### Computed distance to the site's neighbours and change in volume per atom of selected molybdenum-doped crystals that contain oxygen

Table contents: distance to the site's neighbours and change in volume per atom of 9 molybdenum-doped crystals that contain oxygen, from SevenNet-l3i5 calculations performed with SevenNet 0.13.0.

```
crystal    crystal structure                                                               defect  mean distance to neighbours (Å)  change in volume (%)
HfO2                  P2_1/c                                           Mo-doped, cell of 24 atoms                            2.170                  0.08
ZnO                 wurtzite                                           Mo-doped, cell of 36 atoms                            2.138                  1.72
LaAlO3                  R-3c                                           Mo-doped, cell of 40 atoms                            2.098                  3.50
LuScTa2O8                 P2                                           Mo-doped, cell of 24 atoms                            2.026                 −0.04
LiNbO3                   R3c                                           Mo-doped, cell of 40 atoms                            2.011                 −0.37
Ca2Nb2O7               Fd-3m                                           Mo-doped, cell of 44 atoms                            1.985                 −0.20
Li2ZrWO6                  R3                                           Mo-doped, cell of 40 atoms                            1.955                 −0.11
Na3VO4                 I-42m  Mo-doped, +2.4% biaxial strain in the (001) plane, cell of 32 atoms                            1.816                  2.26
LiV2O5                  Pnma                                           Mo-doped, cell of 32 atoms                            1.772                  1.58
```

Distance to the site's neighbours and change in volume per atom show no systematic correlation here. Among the listed crystals, change in volume per atom is largest for Mo-doped LaAlO3 (3.50 %) and smallest for Mo-doped LiNbO3 (−0.37 %).